Below are calculated elastic constant C12, elastic constant C33 and maximum zone-centre phonon frequency without LO shift for 12 crystals of space group P4/mmm. Method: PET-OMat-S, program: UPET.

```
crystal,C12 (GPa),C33 (GPa),"max. phonon at Γ, no LO shift (cm⁻¹)"
Fe6GeSnC2,122,374.13,756
Sr2FeOsO6,100,253.88,733
Sr3HfMn2O9,68,294.15,698
Co2Cu2N,88,286.56,652
YAlN2,58,341.30,609
Mn6PtIrN2,62,183.07,582
Li2AlPTe,70,57.99,440
Ti2CuIr,161,207.80,306
VMn5Co4,125,268.00,296
Ti2InW,106,169.63,283
Ti3Co,93,183.46,272
CaMgSn2,27,67.13,206
```

- Of all the crystals here, CaMgSn2 has the lowest maximum zone-centre phonon frequency without LO shift, 206 cm⁻¹, and Fe6GeSnC2 the highest, 756 cm⁻¹.
- As a rule, though with exceptions, the elastic constant C33 is higher where the maximum zone-centre phonon frequency without LO shift is higher.
- This does not hold for Li2AlPTe and Ti3Co, though: the maximum zone-centre phonon frequency without LO shift of Li2AlPTe is higher (440 cm⁻¹ compared with 272 cm⁻¹), yet its elastic constant C33 is lower than that of Ti3Co (57.99 GPa compared with 183.46 GPa).
- The same thing happens with Sr2FeOsO6 and YAlN2. With 733 cm⁻¹, Sr2FeOsO6 has the higher maximum zone-centre phonon frequency without LO shift (against 609 cm⁻¹ for YAlN2), but its elastic constant C33 is lower: 253.88 GPa against 341.30 GPa.
- The 3 crystals that contain titanium have a mean maximum zone-centre phonon frequency without LO shift of 287 cm⁻¹, the others one of 552 cm⁻¹.